**Effective electron mass and volume per atom for crystals that contain oxygen**

Calculations with r2SCAN in VASP 6.6.1 gave the effective electron mass and volume per atom shown here. The table contains 12 crystals that contain oxygen.

```
crystal           electron mass (mₑ)  volume per atom (Å³)
SiGe2Sn3O12 (P2)                0.43                  16.0
Zn2CdWO6 (Imm2)                 0.45                  15.1
GaAsO4 (P3_121)                 0.42                  13.8
KLaHf2O6 (Pmm2)                 0.67                  13.7
Hf2ZnO5 (Cmcm)                  0.49                  13.2
WTeO6 (P4cc)                    0.33                  13.1
ZnCdSnO4 (Pmma)                 0.20                  12.9
ScInO3 (R32)                    0.37                  12.3
AlBiO3 (R3m)                    0.32                  11.2
HfGeO4 (Cmmm)                   0.36                  10.9
HfGeO4 (Pmmn)                   0.31                  10.6
In2Ge2O7 (Fd-3m)                0.22                  10.5
```

A larger volume per atom tends to go with a larger effective electron mass. The rule does not hold for every pair. SiGe2Sn3O12 and KLaHf2O6 go against this tendency. SiGe2Sn3O12 has the larger volume per atom of the two (16.0 Å³ against 13.7 Å³). Yet its effective electron mass is smaller (0.43 mₑ against 0.67 mₑ).

The volume per atom ranges from 10.5 Å³ for In2Ge2O7 to 16.0 Å³ for SiGe2Sn3O12. GaAsO4 and KLaHf2O6 have nearly the same volume per atom, at 13.8 Å³ and 13.7 Å³. Their values of the effective electron mass differ clearly, at 0.42 mₑ and 0.67 mₑ.